The table below lists the density of states near the Fermi level and formation energy of 13 crystals that contain hafnium, all calculated with r2SCAN in VASP.

```
crystal,structure,DOS within 0.2 eV of the Fermi level (states/eV per atom),formation energy (eV/atom)
HfTa,P-3m1,1.387,0.2612
HfN,WC type,0.763,-1.5809
Hf3Sb2,R-3m,0.706,-0.3849
HfTiW2Si4,Pm,0.568,-0.3403
HfNi2,cubic Laves,0.560,-0.4672
HfF2,I4/mmm,0.515,-2.4253
HfCu2,I4/mmm,0.472,-0.1226
Hf2PC,R3m,0.460,-0.6492
Hf3Pt4Si,Pm,0.456,-1.0419
HfNbV2N4,P4/mmm,0.451,-1.4338
Hf2Si3Ge3C2,R3m,0.445,0.2039
ZrHf2NbN4,P-6m2,0.386,-1.7731
HfAg5Sn2,Pmm2,0.379,0.0279
```

- HfTa came out with the highest density of states near the Fermi level (1.387 states/eV per atom), while HfAg5Sn2 had the lowest density of states near the Fermi level (0.379 states/eV per atom).
- No clear tendency linked the formation energy to the density of states near the Fermi level among these crystals.
- Similar density of states near the Fermi level did not mean similar formation energy here. For HfNbV2N4 and Hf2Si3Ge3C2 the density of states near the Fermi level was 0.451 states/eV per atom and 0.445 states/eV per atom, while the formation energy was −1.4338 eV/atom and 0.2039 eV/atom.

Not all of these crystals have necessarily been made. Some exist only on paper, and the calculations did not decide the question.